This table lists the basal-plane phonon-limited electron mobility at 300 K, minimum direct gap and basal-plane phonon-limited hole mobility at 300 K of 6 crystals of space group R-3m, calculated with r2SCAN in VASP 6.6.1. The mobility also draws on other calculations: HSE06 bands from VASP, and GGA electron–phonon couplings from Quantum ESPRESSO. The mean atomic mass is not a calculated result. It follows directly from the chemical formula.

| crystal | basal-plane phonon-limited electron mobility at 300 K (cm²/(V s)) | minimum direct gap (eV) | basal-plane phonon-limited hole mobility at 300 K (cm²/(V s)) | mean atomic mass (u) |
|---|---|---|---|---|
| LiInSe2 | 79.29 | 1.53 | 16 | 70 |
| Mg2TeSe | 178.11 | 1.92 | 87 | 64 |
| Ca2TeS | 75.47 | 2.66 | 79 | 60 |
| Ca2SeS | 71.04 | 3.38 | 44 | 48 |
| Mg2SeS | 140.33 | 3.41 | 48 | 40 |
| NaScS2 | 41.99 | 2.84 | 46 | 33 |

Values of the minimum direct gap lie between 1.53 eV, for LiInSe2, and 3.41 eV, for Mg2SeS. The mean atomic mass and the minimum direct gap broadly move in opposite directions: where the mean atomic mass is higher, the minimum direct gap is usually smaller. Ca2SeS and NaScS2 run against the tendency: with a mean atomic mass of 48 u against 33 u, Ca2SeS has the higher mean atomic mass, whereas its minimum direct gap, 3.38 eV against 2.84 eV, is larger.